### Crystals that contain nitrogen: basal-plane Drude plasma energy and product of resistivity and mean free path

The table lists the basal-plane Drude plasma energy and product of resistivity and mean free path of 9 crystals that contain nitrogen, calculated with PBEsol in Quantum ESPRESSO.

| crystal | structure | basal-plane Drude plasma energy (eV) | resistivity × mean free path (×10⁻¹⁶ Ω m²) |
|---|---|---|---|
| HfTaCN | P3m1 | 3.18 | 19.382 |
| Nb2VCN2 | P-6m2 | 4.40 | 14.705 |
| Hf2TaN3 | P-6m2 | 4.67 | 10.389 |
| Hf2VCN2 | P3m1 | 4.88 | 11.572 |
| TaNbCN | P3m1 | 5.26 | 9.752 |
| Mg2InN | R-3m | 5.96 | 17.878 |
| Hf2TiCN2 | P-3m1 | 6.01 | 9.589 |
| Hf2NbCN2 | P3m1 | 7.04 | 9.028 |
| MoN | WC type | 7.35 | 5.487 |

As a tendency, a larger product of resistivity and mean free path goes with a lower basal-plane Drude plasma energy. Mg2InN and Hf2TaN3 run against this: Mg2InN has the larger product of resistivity and mean free path (17.878 ×10⁻¹⁶ Ω m² against 10.389 ×10⁻¹⁶ Ω m²), yet its basal-plane Drude plasma energy is higher, 5.96 eV against 4.67 eV. MoN has the highest basal-plane Drude plasma energy (7.35 eV), while HfTaCN has the lowest basal-plane Drude plasma energy (3.18 eV). The mean basal-plane Drude plasma energy is 4.37 eV over the 3 crystals that contain tantalum and 5.94 eV over the remainder.